**The distance to the site's neighbours and change in volume per atom of point defects in crystals that contain tungsten as calculated**

This table holds calculated distance to the site's neighbours and change in volume per atom for 8 point defects in crystals that contain tungsten. I ran the calculations in the unnamed code at the r2SCAN+rVV10 level.

| crystal | crystal structure | defect | mean distance to neighbours (Å) | change in volume (%) |
|---|---|---|---|---|
| TaW3Se4S4 | P3m1 | Al-doped, cell of 36 atoms | 2.56 | 0.891 |
| WTe2 | P6_3/mmc | 25% Ti | 2.75 | 2.101 |
| WMoTe2S2 | P-6m2 | P-doped, cell of 24 atoms | 2.45 | −0.984 |
| SrWO4 | I4_1/a | 10% Lu | 2.37 | −2.334 |
| WO3 | P6/mmm | 16.7% Mn | 1.86 | −1.859 |
| WMo3Te7Se | P3m1 | As-doped, cell of 48 atoms | 2.53 | −0.717 |
| WMo3Te5S3 | Cm | F-doped, cell of 24 atoms | 2.37 | −0.553 |
| WMo2Te4Se2 | P-6m2 | Sb-doped, cell of 36 atoms | 2.72 | 3.094 |

As a rule, the change in volume per atom and the distance to the site's neighbours rise together in this table, though not in every case. One deviation concerns F-doped WMo3Te5S3 and P-doped WMoTe2S2: with −0.553 % against −0.984 %, F-doped WMo3Te5S3 has the larger change in volume per atom, yet its distance to the site's neighbours, 2.37 Å, is smaller than the 2.45 Å of P-doped WMoTe2S2. Separating out the 3 crystals that contain selenium gives a mean change in volume per atom of 1.089 % for them and −0.726 % for the rest. The change in volume per atom ranges from −2.334 % for SrWO4 with 10% Lu to 3.094 % for Sb-doped WMo2Te4Se2.